## Exercise: net spin moment per atom and volume per atom for a set of crystals that contain chromium

The net spin moment per atom and volume per atom of 10 crystals that contain chromium appear in the table that follows. They come from calculations with LDA, carried out in the unnamed plane-wave code. The mean atomic mass is simply worked out from the formula, and so stands apart from the calculated values.

```
crystal,structure,net moment per atom (μB),volume per atom (Å³),mean atomic mass (u)
NaCrO2,C2/m,0.0,9.5,27
CrAuO2,C2/m,0.0,11.1,70
CrFe3Ge8,C222,0.3,13.5,67
Mn2CrGaN,P4/mmm,0.4,10.2,49
CrPd3,Cu3Au type,0.6,13.6,93
Cr2Pd5Pt,I4/mmm,0.6,13.7,104
CrPdPt2,P4/mmm,0.6,13.9,137
CrN,rock salt,0.6,7.9,33
CrPt3,Cu3Au type,0.6,14.1,159
Cr2SeO,P-4m2,1.4,14.7,50
```

Crystals with a larger volume per atom tend, on the whole, to have a higher mean atomic mass as well. Compare Cr2SeO with CrPd3. The volume per atom of Cr2SeO is larger (14.7 Å³ against 13.6 Å³), while its mean atomic mass is lower (50 u against 93 u). Splitting the table, the mean volume per atom is 13.9 Å³ for the 3 crystals that contain platinum and 11.5 Å³ for the remaining ones. The largest volume per atom in the table belongs to Cr2SeO, at 14.7 Å³, and the smallest to CrN, at 7.9 Å³.

One should expect LDA to underestimate volumes slightly compared with measurement, and hence to give densities slightly too high.